Each row is one of 7 crystals of space group P4/mmm. The columns give elastic constant C44 and elastic constant C33. Every value was calculated with PET-MAD-S 1.6, using UPET.

| crystal | C44 (GPa) | C33 (GPa) |
|---|---|---|
| Cs2AgAsCl6 | 10.85 | 36 |
| Cs3K2Cl5 | 3.38 | 45 |
| CsRbClF | 6.26 | 47 |
| Sc2PCl3 | 24.71 | 202 |
| VZn2Al | 96.87 | 205 |
| ZrHfN2 | 91.75 | 507 |
| HfNbCN | 103.18 | 530 |

For elastic constant C44, HfNbCN leads with 103.18 GPa. Cs3K2Cl5 comes last with 3.38 GPa. The trend is positive. A higher elastic constant C44 usually comes with a higher elastic constant C33.

Cs2AgAsCl6 goes against this trend. Its elastic constant C44 is higher than that of Cs3K2Cl5, 10.85 GPa against 3.38 GPa. Yet its elastic constant C33 is lower, 36 GPa against 45 GPa. A mean elastic constant C44 of 11.30 GPa holds for the 4 crystals that contain chlorine. The remaining ones average 97.27 GPa.